### Computed net spin moment per atom outside the frozen 4f shells and lattice parameter a of selected crystals of space group R-3m

For 9 crystals of space group R-3m, the net spin moment per atom outside the frozen 4f shells and lattice parameter a given here were calculated with PBE+U, using VASP 6.6.1.

```
crystal       net moment per atom, without frozen 4f (μB)  a (Å)
NdEu2Pt9                                             1.16  5.464
SmGd2Fe6Ni3                                          0.05  5.053
Gd2ErZn9                                             1.28  5.454
GdHo4Al6Ga9                                          0.35  6.122
Gd2Ho3Mn15                                           1.75  5.858
Pr3Mn2Sb3O14                                         0.00  7.611
Er3V3Mn2O14                                          0.46  7.145
SmEuZn2Co5                                           0.18  5.142
Pm4GdAl15                                            0.35  6.227
```

In this table, the net spin moment per atom outside the frozen 4f shells and the lattice parameter a show no clear relation to each other. The net spin moment per atom outside the frozen 4f shells ranges from 0.00 μB for Pr3Mn2Sb3O14 to 1.75 μB for Gd2Ho3Mn15.